Crystals of space group P3m1, calculated volume per atom and net spin moment per atom

The table lists the volume per atom and net spin moment per atom of 10 crystals of space group P3m1, calculated with PBE+D3(BJ) in VASP 6.6.1. The column of mean atomic mass is derived from the formula alone.

```
crystal,mean atomic mass (u),volume per atom (Å³),net moment per atom (μB)
VWSe2S2,76,18.18,0.13
TaMoTeSe3,107,21.61,0.04
Nb3VSe4S4,64,19.43,0.08
TaReSe3S,106,19.78,0.04
V2Pt3Se9S,95,19.82,0.17
Nb3VSe8,80,20.27,0.09
CoSO,36,11.80,0.07
VWSe3S,84,18.90,0.14
NbReMo2S8,61,17.50,0.04
TaFeS4,61,17.32,0.30
```

The volume per atom tends to be larger where the mean atomic mass is higher. TaReSe3S and Nb3VSe8 go against this. TaReSe3S has the higher mean atomic mass (106 u against 80 u), yet its volume per atom is smaller: 19.78 Å³ against 20.27 Å³. Range of the volume per atom: from 11.80 Å³ for CoSO to 21.61 Å³ for TaMoTeSe3. Of the crystals, 7 contain selenium. Their mean volume per atom is 19.71 Å³, against 15.54 Å³ for the others.

Whether each of these crystals can actually be made is not established by the calculations, and some are known only on paper.